### Results for crystals that contain silicon: transverse speed of sound and Young's modulus

We calculated transverse speed of sound and Young's modulus for 12 crystals that contain silicon. All values come from SevenNet-l3i5 calculations carried out in SevenNet 0.13.0.

```
crystal     structure  transverse speed of sound (km/s)  Young's modulus (GPa)
ZrSi3Ge2C2         Pm                              2.41                   70.1
CrMoSiC           R3m                              2.64                  126.4
Si4GeSnO12         C2                              2.97                   66.2
ZnAg2SiS4      Pmn2_1                              2.02                   47.5
Ti2Ni2SiGe     Pmn2_1                              3.08                  161.7
Ru2SiGe          P2_1                              2.35                  132.6
BaSc4Si3       P4/mmm                              2.78                   70.2
SiSn             Pmma                              2.33                   63.8
HfNbSiC           R3m                              3.06                  210.4
AgSi2P3            Cm                              2.64                   68.6
Hf2SiGe3N8       R-3m                              2.99                  184.4
CoNiRuSi6        P3m1                              2.05                   63.0
```

Crystals with a higher transverse speed of sound tend to have a higher Young's modulus as well, though not in every case. The comparison of Si4GeSnO12 with Ru2SiGe runs against the tendency: the transverse speed of sound of Si4GeSnO12 is higher (2.97 km/s against 2.35 km/s), whereas its Young's modulus is lower (66.2 GPa against 132.6 GPa).